# Crystals of space group P-3m1: volume per atom, bulk modulus and shear modulus

This table gives calculated values of the volume per atom, bulk modulus and shear modulus for 9 crystals of space group P-3m1. The calculations used MACE-MPA-0 as implemented in MACE. The column for mean atomic mass is derived from the formula rather than from the calculations.

```
crystal     volume per atom (Å³)  bulk modulus (GPa)  mean atomic mass (u)  shear modulus (GPa)
ZrHf3Nb2N6                  11.6               276.3                 74.71                116.7
BaSr2Sn3O9                  14.1               136.6                 54.18                 80.0
CeLu2H9                      8.4               111.4                 41.59                 60.4
FeCo3                       11.3               149.5                 58.16                 48.8
ScIn2BiO6                   14.5               139.3                 57.96                 46.8
La2SeO2                     20.9                90.1                 77.76                 43.0
Zn5Cd2Ni5                   14.6                98.6                 70.43                 42.3
Na3Bi2PS6                   22.7                40.9                 59.19                 26.0
GaCu2BiO4                   14.2               102.5                 58.72                 21.5
```

Among these crystals, the shear modulus is highest for ZrHf3Nb2N6 and lowest for GaCu2BiO4, at 116.7 GPa and 21.5 GPa respectively. On the whole, the shear modulus and the bulk modulus rise together: where the shear modulus is higher, the bulk modulus is mostly higher too. BaSr2Sn3O9 and FeCo3 go against this tendency. The shear modulus of BaSr2Sn3O9 is higher (80.0 GPa against 48.8 GPa), while its bulk modulus is lower: 136.6 GPa against 149.5 GPa. Taking the 3 crystals that contain bismuth as a group, their mean shear modulus is 31.4 GPa. The remaining crystals average 65.2 GPa.